Here 10 crystals of four elements are listed with band gap and effective electron mass. These values were calculated in VASP 6.6.1 with PBE.

| crystal | band gap (eV) | electron mass (mₑ) |
|---|---|---|
| Sc8AlInN10 (P-1) | 0.51 | 0.33 |
| ZrHf2SiSe8 (Cm) | 0.65 | 0.40 |
| Mg3Zn2Cd3O8 (Pmm2) | 0.83 | 0.19 |
| Cd2ClOF (Cmme) | 0.94 | 0.28 |
| AlInCu2O4 (Pnnm) | 0.99 | 0.54 |
| CsNb2BiO7 (P4/mmm) | 1.61 | 0.55 |
| LaYAl2O6 (Pm) | 2.24 | 0.50 |
| CaSc2HfO6 (R32) | 2.90 | 0.54 |
| WMoPb4O10 (Cm) | 3.04 | 1.23 |
| Bi2AsPO8 (C2) | 3.38 | 0.88 |

A larger band gap mostly goes with a larger effective electron mass. This is a tendency, not a strict rule. The tendency fails for Mg3Zn2Cd3O8 and Sc8AlInN10. The band gap is 0.83 eV for Mg3Zn2Cd3O8 and 0.51 eV for Sc8AlInN10. The effective electron mass is 0.19 mₑ for Mg3Zn2Cd3O8 and 0.33 mₑ for Sc8AlInN10, so that of Mg3Zn2Cd3O8 is smaller. The band gaps here come from PBE. Such values are usually smaller than measured ones.